The following data cover 12 films that contain niobium. For each, the table gives the surface energy and mean nearest-neighbour distance, calculated with PET-OMat-S in UPET 0.3.1.

```json
[
  {"crystal": "NbMnO4(100)", "crystal structure": "I-4m2", "film": "7.9 Å", "surface energy (J/m²)": 0.36, "mean nearest-neighbour distance (Å)": 1.89},
  {"crystal": "ZrHfNbN3(110)", "crystal structure": "I4mm", "film": "4.5 Å", "surface energy (J/m²)": 1.12, "mean nearest-neighbour distance (Å)": 2.17},
  {"crystal": "NbCoSn(110)", "crystal structure": "half-Heusler", "film": "6.2 Å", "surface energy (J/m²)": 1.92, "mean nearest-neighbour distance (Å)": 2.53},
  {"crystal": "TaNbAsP(010)", "crystal structure": "Imm2", "film": "8.5 Å", "surface energy (J/m²)": 2.41, "mean nearest-neighbour distance (Å)": 2.54},
  {"crystal": "NbW3(010)", "crystal structure": "Cmmm", "film": "6.7 Å", "surface energy (J/m²)": 2.99, "mean nearest-neighbour distance (Å)": 2.72},
  {"crystal": "TaNbCN(100)", "crystal structure": "Pmm2", "film": "7.8 Å", "surface energy (J/m²)": 2.40, "mean nearest-neighbour distance (Å)": 2.13},
  {"crystal": "Hf2NbVN4(010)", "crystal structure": "Cm", "film": "4.7 Å", "surface energy (J/m²)": 2.37, "mean nearest-neighbour distance (Å)": 2.07},
  {"crystal": "NbNi3(100)", "crystal structure": "Pmmn", "film": "6.3 Å", "surface energy (J/m²)": 2.23, "mean nearest-neighbour distance (Å)": 2.52},
  {"crystal": "TiNbGe4(010)", "crystal structure": "Amm2", "film": "3.7 Å", "surface energy (J/m²)": 1.40, "mean nearest-neighbour distance (Å)": 2.62},
  {"crystal": "Nb2WCN2(010)", "crystal structure": "Amm2", "film": "8.9 Å", "surface energy (J/m²)": 2.77, "mean nearest-neighbour distance (Å)": 2.16},
  {"crystal": "Nb5VN3(010)", "crystal structure": "Cm", "film": "13.7 Å", "surface energy (J/m²)": 2.40, "mean nearest-neighbour distance (Å)": 2.08},
  {"crystal": "Ta2NbRu3(110)", "crystal structure": "P4/mmm", "film": "6.4 Å", "surface energy (J/m²)": 2.27, "mean nearest-neighbour distance (Å)": 2.65}
]
```

The highest surface energy in the table belongs to NbW3(010) (2.99 J/m²). The lowest surface energy belongs to NbMnO4(100) (0.36 J/m²). No clear connection between the mean nearest-neighbour distance and the surface energy can be seen in these data. Although the mean nearest-neighbour distance of ZrHfNbN3(110) (2.17 Å) is close to that of Nb2WCN2(010) (2.16 Å), their surface energies are well apart, at 1.12 J/m² and 2.77 J/m².